**Maximum shift of a host atom, outward shift of the neighbours and defect formation energy of point defects in crystals that contain zirconium**

Values of maximum shift of a host atom, outward shift of the neighbours and defect formation energy for 8 point defects in crystals that contain zirconium follow. They were calculated with MACE-MPA-0 in MACE.

| crystal | crystal structure | defect | max. shift of a host atom (Å) | mean outward shift of neighbours (Å) | defect formation energy (eV) |
|---|---|---|---|---|---|
| ZrHf3O8 | Pmm2 | Hf vacancy (site 1 of 2), cell of 23 atoms | 0.5 | 0.3 | 15.86 |
| Li2ZrTeO6 | R3 | Te-on-Li antisite (site 2 of 2), cell of 40 atoms | 0.3 | 0.2 | 6.26 |
| ZrHf2Sn3N8 | P1 | N vacancy (site 5 of 8), cell of 27 atoms | 0.2 | −0.2 | 1.07 |
| ZrHfGe2O8 | I-4 | Ge vacancy (site 2 of 2), cell of 23 atoms | 0.2 | 0.2 | 10.40 |
| ZrTiN2 | P4/mmm | Ti-on-Zr antisite, cell of 32 atoms | 0.1 | −0.1 | −0.11 |
| Zr4HfCN4 | Cm | N vacancy (site 4 of 4), cell of 29 atoms | 0.1 | 0.1 | 3.39 |
| Ba3Zr2HfO9 | Cmmm | Hf-on-Zr antisite, cell of 30 atoms | 0.0 | 0.0 | −0.72 |
| Zr2CN | P4/mmm | N-on-C antisite, cell of 32 atoms | 0.0 | 0.0 | −1.73 |

Crystals with a larger outward shift of the neighbours mostly have a higher defect formation energy. The N-on-C antisite in Zr2CN is an exception: its outward shift of the neighbours is larger than that of the N vacancy in ZrHf2Sn3N8 (0.0 Å against −0.2 Å), yet its defect formation energy is lower (−1.73 eV against 1.07 eV). The largest outward shift of the neighbours belongs to the Hf vacancy in ZrHf3O8, at 0.3 Å. The smallest outward shift of the neighbours belongs to the N vacancy in ZrHf2Sn3N8, at −0.2 Å. All defects are neutral. Their energies are for atoms exchanged with the pure elements.